**Poisson's ratio, Drude plasma energy, c-axis product of resistivity and mean free path and transverse speed of sound for a set of crystals that contain germanium**

Data: Poisson's ratio, Drude plasma energy, c-axis product of resistivity and mean free path and transverse speed of sound of 13 crystals that contain germanium, each value calculated in the unnamed plane-wave code with PBEsol.

| crystal | structure | Poisson's ratio | Drude plasma energy (eV) | c-axis product of resistivity and mean free path (×10⁻¹⁶ Ω m²) | transverse speed of sound (km/s) |
|---|---|---|---|---|---|
| NbRuGe | P-6m2 | 0.32 | 5.52 | 6.244 | 3.1 |
| LiAgGe | P6_3/mmc | 0.36 | 6.42 | 8.965 | 1.8 |
| Ni2Ir2SiGe | P4mm | 0.39 | 3.43 | 9.934 | 2.1 |
| SrCuPdGe2 | I-4m2 | 0.32 | 5.46 | 10.864 | 2.2 |
| TaSiGe2 | R-3m | 0.30 | 5.75 | 11.985 | 2.4 |
| ZrTaGe2 | P4/mmm | 0.31 | 4.33 | 12.724 | 2.5 |
| RuSiGe | P4/nmm | 0.28 | 3.43 | 20.847 | 3.4 |
| WMoSi2Ge2 | P4mm | 0.18 | 2.51 | 37.546 | 4.2 |
| BaAlGe | P-6m2 | 0.20 | 3.47 | 37.883 | 2.8 |
| BaIn2AuGe | I4mm | 0.31 | 4.29 | 40.629 | 1.7 |
| HfNiGe | P6_3mc | 0.26 | 2.01 | 44.227 | 2.9 |
| MoSiGe | I4mm | 0.17 | 2.28 | 45.429 | 4.7 |
| VWSi3Ge | P4mm | 0.17 | 3.34 | 45.986 | 4.5 |

A larger c-axis product of resistivity and mean free path generally goes with a lower Poisson's ratio. BaIn2AuGe and RuSiGe run against this tendency. BaIn2AuGe has the larger c-axis product of resistivity and mean free path, 40.629 ×10⁻¹⁶ Ω m² against 20.847 ×10⁻¹⁶ Ω m², but its Poisson's ratio, 0.31, is higher than the 0.28 of RuSiGe. Highest value of c-axis product of resistivity and mean free path: VWSi3Ge, 45.986 ×10⁻¹⁶ Ω m². Lowest value: NbRuGe, 6.244 ×10⁻¹⁶ Ω m².